The table below lists the mean nearest-neighbour distance and formation energy of 8 crystals of space group C2/m, all calculated with MACE-MPA-0 in MACE.

```
crystal     mean nearest-neighbour distance (Å)  formation energy (eV/atom)
ZrHf3O8                                  2.0747                       −3.67
Ga3AlN4                                  2.0904                       −0.32
Sc4AlN5                                  2.1890                       −1.75
Zr2Hf4C3N3                               2.2885                       −1.32
Al4Co3                                   2.3894                       −0.23
VWSn2S8                                  2.4444                       −0.50
CoRh                                     2.5664                        0.05
Rh5Ir                                    2.7045                       −0.01
```

As a rule of thumb for this set, the higher the formation energy, the larger the mean nearest-neighbour distance, with some exceptions. An example that goes the other way: the formation energy of Ga3AlN4 (−0.32 eV/atom) is higher than that of Zr2Hf4C3N3 (−1.32 eV/atom), and still Ga3AlN4 has a smaller mean nearest-neighbour distance, 2.0904 Å compared with 2.2885 Å. Among the crystals in the table, CoRh has the highest formation energy at 0.05 eV/atom, and ZrHf3O8 has the lowest at −3.67 eV/atom.